Listed below are 7 sheets that contain sulfur with their density of states near the Fermi level and work function. All values were computed with LDA using PySCF 2.15.1. All structures had been relaxed with PBE+D3(BJ) before these calculations.

| crystal | form | DOS within 0.2 eV of the Fermi level (states/eV per atom) | work function (eV) |
|---|---|---|---|
| MoSnS4 | single layer | 0.356 | 6.076 |
| NbWSn2S8 | single layer | 0.379 | 6.296 |
| TaWS4 | 2 layers | 0.390 | 6.001 |
| HfNbS4 | 2 layers | 0.398 | 5.656 |
| TaS2 | parallel, S over a deeper S | 0.446 | 5.194 |
| ReMoS4 | 3 layers | 0.456 | 4.425 |
| NbWSe2S2 | single layer | 0.602 | 5.821 |

Of all entries, NbWSe2S2 has the highest density of states near the Fermi level, at 0.602 states/eV per atom. MoSnS4 has the lowest, at 0.356 states/eV per atom. The density of states near the Fermi level and the work function broadly move in opposite directions across the table. An exception is NbWSe2S2. With a higher density of states near the Fermi level than TaS2 (0.602 states/eV per atom and 0.446 states/eV per atom), it has the larger work function (5.821 eV and 5.194 eV).